Computed volume per atom and shortest interatomic distance across elemental crystals

Calculated values of volume per atom and shortest interatomic distance are given for 9 elemental crystals. The calculations used r2SCAN in the unnamed plane-wave code.

| crystal | structure | volume per atom (Å³) | shortest distance (Å) |
|---|---|---|---|
| Ni | fcc | 10.5 | 2.461 |
| Fe | bcc | 11.8 | 2.481 |
| Cu | fcc | 11.4 | 2.529 |
| Pt | fcc | 15.3 | 2.787 |
| Te | P3_121 | 36.4 | 2.827 |
| Ce | fcc | 25.4 | 3.298 |
| Na | bcc | 37.6 | 3.657 |
| La | P6_3/mmc | 37.3 | 3.718 |
| Eu | bcc | 44.1 | 3.854 |

Values of volume per atom range from 10.5 Å³ for Ni to 44.1 Å³ for Eu. On the whole, the shortest interatomic distance rises with the volume per atom. Compare Fe with Cu: the volume per atom is 11.8 Å³ against 11.4 Å³, so larger for Fe, while the shortest interatomic distance of Fe is smaller, 2.481 Å against 2.529 Å.